Point defects in crystals that contain phosphorus: computed outward shift of the neighbours and defect formation energy

We calculated outward shift of the neighbours and defect formation energy for 15 point defects in crystals that contain phosphorus with SevenNet-0 in SevenNet, and the results are collected in the table below.

| crystal | crystal structure | defect | mean outward shift of neighbours (Å) | defect formation energy (eV) |
|---|---|---|---|---|
| Al3In2P5 | R3m | Al vacancy (site 2 of 3), cell of 29 atoms | -0.257 | 3.854 |
| Ga2In2As3P | R3m | In vacancy (next to 3 As and 1 P), cell of 31 atoms | -0.382 | 1.936 |
| In3SbAsP | Pm | As vacancy (site 2 of 2), cell of 23 atoms | -0.389 | 1.587 |
| Ga2In2AsP3 | Pmm2 | In-on-As antisite, cell of 32 atoms | 0.125 | 1.529 |
| AlGa2Sb2P | P3m1 | Al vacancy, cell of 23 atoms | -0.293 | 1.049 |
| Nb2W2AsP3 | Fmm2 | W-on-Nb antisite, cell of 24 atoms | -0.060 | 1.028 |
| Ta2Nb4AsP5 | Cm | As-on-P antisite (site 2 of 5), cell of 36 atoms | 0.077 | 0.798 |
| GaInP2 | Pmn2_1 | P-on-In antisite, −2.25% biaxial strain in the (001) plane, cell of 32 atoms | -0.217 | 0.676 |
| MnGeP2Se6 | – | Se-on-P antisite, sheet, cell of 30 atoms | 0.261 | 0.567 |
| GaB5PN5 | P3m1 | B vacancy (site 1 of 5), cell of 47 atoms | 0.060 | -0.208 |
| In2PN | P3m1 | N vacancy, cell of 35 atoms | -0.071 | -0.218 |
| In3P2N | P3m1 | N vacancy, +0.8% biaxial strain in the (0001) plane, cell of 23 atoms | -0.051 | -0.420 |
| AlGa3P4 | Pmm2 | Al-on-Ga antisite (site 2 of 2), cell of 32 atoms | -0.013 | -0.470 |
| AlGa2PN2 | P3m1 | Ga vacancy (site 1 of 4), cell of 35 atoms | 0.473 | -1.192 |
| InBP2 | R3m | P vacancy (4-fold site), cell of 27 atoms | 0.548 | -1.432 |

In most cases a higher defect formation energy goes along with a smaller outward shift of the neighbours. The In-on-As antisite in Ga2In2AsP3 and the N vacancy in In2PN are a case where it does not hold. The In-on-As antisite in Ga2In2AsP3 has 1.529 eV for defect formation energy and the N vacancy in In2PN has -0.218 eV, yet the outward shift of the neighbours of the In-on-As antisite in Ga2In2AsP3 is larger, at 0.125 Å against -0.071 Å. The outward shift of the neighbours is largest for the P vacancy in InBP2, at 0.548 Å, and smallest for the As vacancy in In3SbAsP, at -0.389 Å. Quick note on the defects: they are neutral, and the energies assume exchange of atoms with the pure elements.